The following table holds the elastic constant C13 and formation energy of 11 crystals that contain bismuth. All values come from calculations with SevenNet-l3i5 in SevenNet.

| crystal | structure | C13 (GPa) | formation energy (eV/atom) |
|---|---|---|---|
| LaGa2BiO6 | P4/mmm | 133.2 | −1.9705 |
| Al2Ga5BiO12 | R3 | 93.2 | −1.9631 |
| Hf6BiSb | P-6m2 | 92.6 | −0.1342 |
| AlCo2Ag2Bi | P3m1 | 53.5 | 0.0299 |
| Sc2AlBi3 | P-6m2 | 43.2 | −0.3038 |
| Lu2BiN | P4/nmm | 33.2 | −1.3013 |
| AlGaBi2 | P3m1 | 28.0 | 0.0546 |
| BaCd2BiSb | P3m1 | 23.1 | −0.5011 |
| NaLiBi2O6 | R3 | 19.7 | −1.1739 |
| KBiF6 | P4_2/mcm | 14.6 | −2.2522 |
| Li5Bi | R32 | 13.3 | −0.3151 |

For these crystals, knowing the formation energy tells us little about the elastic constant C13. The 3 crystals that contain oxygen have a mean formation energy of −1.7025 eV/atom, and the others have one of −0.5904 eV/atom. The formation energy is highest for AlGaBi2, at 0.0546 eV/atom, and lowest for KBiF6, at −2.2522 eV/atom.